Calculated lattice parameter c and volume per atom for crystals of space group R32 that contain oxygen

Below are calculated values of the lattice parameter c and volume per atom for 7 crystals of space group R32 that contain oxygen, obtained with PBE+D3(BJ) in VASP.

```
crystal   c (Å)  volume per atom (Å³)
LiP2HO6   11.84                   6.8
NaP2HO6   11.90                   7.4
CuP2HO6   12.15                   7.4
KP2HO6    12.27                   8.1
AgP2HO6   12.30                   8.0
LiAs2HO6  12.83                   8.2
LiHN2O6   15.96                   9.4
```

Of all the crystals listed, LiHN2O6 has the largest volume per atom (9.4 Å³) and LiP2HO6 the smallest (6.8 Å³). As a rule, though not in every case, the crystals with a larger lattice parameter c are also those with a larger volume per atom. AgP2HO6 and KP2HO6 run against this tendency. Although the lattice parameter c of AgP2HO6 is larger, 12.30 Å as against 12.27 Å, its volume per atom (8.0 Å³) is smaller than that of KP2HO6 (8.1 Å³). Going down the group in the series LiP2HO6 6.8 Å³, NaP2HO6 7.4 Å³, KP2HO6 8.1 Å³, the volume per atom rises at every step.